## Volumes per atom across crystals of space group I-4m2

These are calculated values, not measured ones: volumes per atom for 11 crystals of space group I-4m2, computed with PBE+U using VASP 6.6.1. The mean atomic mass column needs no calculation, since it is fixed by the formula.

\begin{tabular}{lrr}
\hline
crystal & mean atomic mass (u) & volume per atom (Å³) \\
\hline
Co4SO7 & 32 & 11.47 \\
Ba4Ni6WO16 & 50 & 18.20 \\
MgFeCo4O8 & 32 & 9.79 \\
YV2BiO8 & 44 & 14.32 \\
GdTbP2O8 & 42 & 12.57 \\
Li4CoF7 & 18 & 12.15 \\
ZrHfO4 & 56 & 14.37 \\
La2Ti3CoO10 & 40 & 12.65 \\
CaZrV2O8 & 30 & 13.06 \\
V4MnFeO8 & 32 & 11.59 \\
Sr4Mn6WO16 & 41 & 17.13 \\
\hline
\end{tabular}

There is a tendency for the mean atomic mass to be higher where the volume per atom is larger. Li4CoF7 and MgFeCo4O8 go against this: the volume per atom of Li4CoF7 is larger (12.15 Å³ against 9.79 Å³), yet its mean atomic mass is lower (18 u against 32 u). Of these crystals, 4 contain cobalt. Their mean volume per atom is 11.52 Å³, while the others have a mean of 14.46 Å³.